On the effective electron mass, ionisation energy and band gap of single layers

The table lists effective electron mass, ionisation energy and band gap for 15 single layers, calculated with r2SCAN+D3(BJ) in VASP.

```
crystal      electron mass (mₑ)  ionisation energy (eV)  band gap (eV)
PbF4                        1.0                    11.1          3.361
CdH2O2                      0.5                     4.7          2.884
Cu2SO4                      0.9                     5.5          2.416
Ge2CO2                      0.3                     7.8          2.239
WS2                         0.3                     5.9          1.968
WMo3S8                      0.4                     6.1          1.805
SiP2                        0.3                     5.9          1.734
BiSb3Te2Se4                 0.1                     5.8          1.128
InSiTe3                     0.3                     5.5          1.127
SnSe2                       0.3                     6.3          1.121
Hf2TiS6                     0.6                     6.5          0.904
Sb4Te5Se                    0.1                     5.0          0.760
HgPbTe2                     0.1                     5.4          0.744
TiGeTe6                     0.2                     4.9          0.562
AsPTe3                      0.1                     4.6          0.542
```

Of all entries, PbF4 has the largest band gap, at 3.361 eV, and AsPTe3 the smallest, at 0.542 eV. A larger effective electron mass mostly goes with a larger band gap. One case against the tendency is Hf2TiS6 versus Ge2CO2: effective electron mass 0.6 mₑ against 0.3 mₑ, but band gap 0.904 eV against 2.239 eV, so the band gap of Hf2TiS6 is smaller. Compared with BiSb3Te2Se4, TiGeTe6 too has a larger effective electron mass (0.2 mₑ to 0.1 mₑ) and yet a smaller band gap (0.562 eV to 1.128 eV). For the 6 entries that contain tellurium, the mean band gap comes to 0.810 eV, compared with 2.048 eV for the rest.